Below are 9 crystals that contain sulfur with their band gap and volume per atom, all calculated with PBE+D3(BJ) using SIESTA.

| crystal | structure | band gap (eV) | volume per atom (Å³) |
|---|---|---|---|
| Hg4Te3S | I-42m | 0.0 | 31.6 |
| BaS2 | Cmcm | 1.0 | 30.9 |
| CdS | zinc blende | 1.3 | 25.3 |
| AlAgS2 | I-42d | 2.2 | 21.1 |
| AgGaS2 | R3m | 0.7 | 19.1 |
| GaIn2Se2S | Cm | 0.6 | 27.1 |
| AlAgS2 | R3m | 1.7 | 18.3 |
| AgGaS2 | I-42d | 1.1 | 21.6 |
| CdHgS2 | P3m1 | 0.4 | 26.0 |

Crystals with a larger volume per atom mostly have a smaller band gap. An exception: CdS has a larger volume per atom than AgGaS2 (R3m) (25.3 Å³ against 19.1 Å³), and still its band gap of 1.3 eV is larger than that of AgGaS2 (R3m), 0.7 eV. For the 4 crystals that contain silver, the mean band gap is 1.4 eV. For the rest it is 0.7 eV.